Crystals with the rock-salt structure: lattice parameter a, density of states near the Fermi level and density

I calculated the lattice parameter a, density of states near the Fermi level and density of 7 crystals with the rock-salt structure with SCAN, using VASP, and the table lists the results.

| crystal | a (Å) | DOS within 0.2 eV of the Fermi level (states/eV per atom) | density (g/cm³) |
|---|---|---|---|
| CdO | 4.72 | 0.1 | 8.1 |
| SiC | 4.02 | 0.1 | 4.1 |
| BeTe | 5.34 | 0.3 | 6.0 |
| AuS | 5.20 | 0.4 | 10.8 |
| NdS | 5.75 | 1.1 | 6.2 |
| CdTe | 6.06 | 0.4 | 7.2 |
| NbAs | 5.25 | 0.8 | 7.7 |

On the whole, the lattice parameter a is larger where the density of states near the Fermi level is higher. The lattice parameter a of AuS is smaller than that of BeTe (5.20 Å against 5.34 Å), even though AuS has the higher density of states near the Fermi level (0.4 states/eV per atom against 0.3 states/eV per atom). No crystal here exceeds the lattice parameter a of CdTe, which is 6.06 Å, and none falls below that of SiC, which is 4.02 Å.